Crystals that contain oxygen: maximum atomic spin moment and mean nearest-neighbour distance

The table lists 8 crystals that contain oxygen with their maximum atomic spin moment and mean nearest-neighbour distance. All values were calculated with PW91 in VASP.

```
crystal,structure,max. spin moment of an atom (μB),mean nearest-neighbour distance (Å)
VMnCr4O8,F-43m,4.206,1.989
ZnFeO2,P4/mmm,3.605,2.138
SrFeO2,P4/mmm,3.557,2.387
Sr2LaRuO6,R-3,1.982,2.130
Ba2LaRuO6,R-3,1.967,2.182
BaRuO3,cubic perovskite,1.126,2.185
BaCaRu2O6,Fm-3m,0.999,2.152
CaRuO3,cubic perovskite,0.990,2.118
```

Knowing the mean nearest-neighbour distance of a crystal here does not tell us much about its maximum atomic spin moment. The mean maximum atomic spin moment is 1.413 μB for the 5 crystals that contain ruthenium, and 3.789 μB for the rest. Compare ZnFeO2 with Sr2LaRuO6. Their mean nearest-neighbour distance is close, 2.138 Å and 2.130 Å. But the maximum atomic spin moment is 3.605 μB for ZnFeO2 and 1.982 μB for Sr2LaRuO6. The maximum atomic spin moment is largest for VMnCr4O8 (4.206 μB) and smallest for CaRuO3 (0.990 μB).